Calculated density of states near the Fermi level and density for crystals of space group C2/m

Each row of the table is one of 11 crystals of space group C2/m, and the columns give the density of states near the Fermi level and density. All values come from calculations with rVV10, run in the unnamed plane-wave code.

| crystal | DOS within 0.2 eV of the Fermi level (states/eV per atom) | density (g/cm³) |
|---|---|---|
| TaPtSe2S2 | 0.549 | 7.4 |
| BiSbTe3 | 0.082 | 6.8 |
| NbPtSe2S2 | 0.595 | 6.4 |
| VPtSe2S2 | 0.426 | 6.3 |
| In4Te3S3 | 0.193 | 5.4 |
| Ga4Te3S3 | 0.308 | 5.1 |
| SbBr3O | 0.246 | 4.9 |
| AlBSb2 | 0.118 | 4.8 |
| NiSbS3 | 0.490 | 4.5 |
| SiSI2 | 0.460 | 4.0 |
| SiSCl2 | 0.228 | 2.4 |

In this table, the density of states near the Fermi level and the density show no clear relation to each other. NbPtSe2S2 has the highest density of states near the Fermi level in this set, 0.595 states/eV per atom, while BiSbTe3 has the lowest, 0.082 states/eV per atom. Averaged over the 3 crystals that contain selenium, the density of states near the Fermi level is 0.523 states/eV per atom. For the remaining crystals the mean is 0.266 states/eV per atom. The calculations say nothing about whether all of these crystals can be made, and a few of them exist only on paper.